### Calculated volume per atom and density for crystals of space group I-4

The table below lists the volume per atom and density of 9 crystals of space group I-4, calculated with PET-MAD-S 1.6 in UPET 0.3.1. Only the mean atomic mass stands apart from the calculated values, because it is determined by the formula. Whether all of these crystals can be made is not something calculations of this kind reveal, and some exist only on paper.

```
crystal     volume per atom (Å³)  density (g/cm³)  mean atomic mass (u)
Cu2HgGeTe4                 28.85              6.6                   114
Ga2CuAuS4                  19.87              5.5                    66
Al2CuAuS4                  19.58              4.7                    55
Hf5SiN8                    12.80              9.6                    74
Al2CuAgTe4                 29.04              5.3                    92
Ga2HgTe4                   32.65              6.2                   121
Al5AsP4                    20.97              2.6                    33
In2CuAuS4                  22.61              5.7                    77
Cd4SiSnO8                  14.70              5.8                    52
```

In most cases, a crystal with a larger volume per atom also has a higher mean atomic mass, though this should be read as a tendency rather than a strict rule. Al5AsP4 is one case that doesn't fit. Its volume per atom of 20.97 Å³ is larger than the 12.80 Å³ of Hf5SiN8. Its mean atomic mass of 33 u is lower than the 74 u of Hf5SiN8.